For 14 point defects in crystals that contain carbon, the change in volume per atom and distance to the site's neighbours given below were computed with UPET at the PET-MAD-S 1.6 level.

| crystal | crystal structure | defect | change in volume (%) | mean distance to neighbours (Å) |
|---|---|---|---|---|
| SiC | R3m | 4.76% N | −0.52 | 1.90 |
| Si5SnC6 | P3m1 | B-doped, cell of 36 atoms | 1.39 | 1.96 |
| Si4GeC3 | Pmm2 | Al-doped, cell of 32 atoms | 0.25 | 2.00 |
| Ga2Mo2C | P6_3/mmc | 25% V | −2.37 | 2.02 |
| Si5C | Imm2 | 20% B | 1.38 | 2.04 |
| Si2C | C2/m | 12.5% As | 2.18 | 2.08 |
| HfMoCN | P-6 | Ru-doped, cell of 36 atoms | −0.21 | 2.16 |
| TaC | rock salt | 3.7% Al | −0.45 | 2.18 |
| TaNbC2 | P-6m2 | Hf-doped, cell of 32 atoms | 0.62 | 2.20 |
| Ta4NbC5 | R-3m | 25% W | −1.42 | 2.20 |
| Zr2CN | P4/mmm | Hf-doped, cell of 32 atoms | −0.23 | 2.30 |
| Si6SnC | P-42m | Sb-doped, cell of 32 atoms | 2.23 | 2.31 |
| Si3C | P-4m2 | 8.33% Al | −0.29 | 2.35 |
| Zr2Hf3C5 | R-3m | 6.67% N | −0.62 | 2.35 |

A comparison of the distance to the site's neighbours with the change in volume per atom yields no discernible pattern across this set. Separating the 7 crystals that contain silicon from the rest gives mean change in volume per atom values of 0.95 % and −0.67 %, respectively.